Table of minimum direct gap, ionisation energy and electron affinity for films with (001) faces that contain oxygen

Listed here are 16 films with (001) faces that contain oxygen with their minimum direct gap, ionisation energy and electron affinity. I obtained every value from LDA calculations run in CP2K 2026.2. Structural relaxation was done separately, with PBE, before these runs.

| crystal | crystal structure | film | minimum direct gap (eV) | ionisation energy (eV) | electron affinity (eV) |
|---|---|---|---|---|---|
| GaInO3(001) | C2/m | 17.9 Å | 0.38 | 6.9 | 6.5 |
| MgTiO3(001) | C2/m | 17.8 Å | 2.05 | 8.4 | 6.3 |
| TiO2(001) | I4_1/amd | 7.3 Å | 1.77 | 6.5 | 5.1 |
| MgGeO3(001) | C2/m | 17.8 Å | 2.19 | 7.2 | 5.1 |
| KIO4(001) | I4_1/a | 6.5 Å | 2.76 | 7.8 | 5.1 |
| ScGaO3(001) | C2/m | 5.9 Å | 2.45 | 7.0 | 4.5 |
| ZrTiO4(001) | P2/c | 10.3 Å | 2.19 | 6.5 | 4.3 |
| Al2O3(001) | C2/m | 22.0 Å | 2.68 | 6.9 | 4.2 |
| MgSiO3(001) | C2/m | 22.2 Å | 2.43 | 6.4 | 4.0 |
| MgZnO2(001) | I4_1/amd | 6.5 Å | 2.52 | 5.0 | 3.8 |
| MgTi2O5(001) | Cmcm | 5.1 Å | 2.96 | 6.3 | 3.7 |
| Mg2ZnO3(001) | Immm | 18.2 Å | 1.28 | 4.6 | 3.3 |
| PbSeO3(001) | P2_1/m | 12.8 Å | 3.13 | 6.1 | 3.0 |
| ScAlO3(001) | C2/m | 6.4 Å | 3.83 | 6.7 | 2.9 |
| ZrO2(001) | I4_1/amd | 5.4 Å | 3.52 | 6.2 | 2.9 |
| La2SO6(001) | C2/c | 12.1 Å | 4.26 | 5.1 | 1.1 |

Of all entries, MgTiO3(001) shows the highest ionisation energy (8.4 eV) and Mg2ZnO3(001) the lowest (4.6 eV). Where the ionisation energy is higher, the electron affinity tends to be larger too. ScAlO3(001) goes against this. Its ionisation energy is higher than that of MgZnO2(001) (6.7 eV against 5.0 eV), yet its electron affinity is smaller (2.9 eV against 3.8 eV).